## Crystals that contain hafnium: computed maximum atomic spin moment, formation energy and volume per atom

Below are the maximum atomic spin moment, formation energy and volume per atom of 8 crystals that contain hafnium. These were computed, not measured. We used PBE as run in VASP 6.6.1. The mean atomic mass was not a result of the calculations. It followed from the formula.

```
crystal       structure  mean atomic mass (u)  max. spin moment of an atom (μB)  formation energy (eV/atom)  volume per atom (Å³)
Hf3Co2Sn4            Cm                 125.4                               0.0                       -0.20                 20.17
Sc7Hf4Co4         Fm-3m                  84.3                               1.1                       -0.12                 18.99
HfNiSb             Pnma                 119.6                               0.0                       -0.51                 17.66
Hf6Ga8Co8Pd7        R3m                  98.1                               0.9                       -0.36                 15.72
ZrHf2Ni3Si3      P2_1/m                  78.7                               0.0                       -0.89                 14.75
Hf4Mn4P7         I4/mmm                  76.7                               1.1                       -0.83                 13.62
HfFe2PbO6           R32                  59.3                               3.0                       -1.65                 11.41
Hf2TiTaO8         P-4m2                  59.5                               0.6                       -3.08                 10.85
```

The formation energy ranged from -3.08 eV/atom for Hf2TiTaO8 to -0.12 eV/atom for Sc7Hf4Co4. Volume per atom and formation energy tended to rise together. A larger volume per atom usually came with a higher formation energy. The tendency failed for Hf3Co2Sn4 and Sc7Hf4Co4. Hf3Co2Sn4 had a larger volume per atom (20.17 Å³ against 18.99 Å³). But its formation energy of -0.20 eV/atom was lower than the -0.12 eV/atom of Sc7Hf4Co4. The mean formation energy was -0.23 eV/atom for the 3 crystals that contain cobalt. It was -1.39 eV/atom for all other crystals.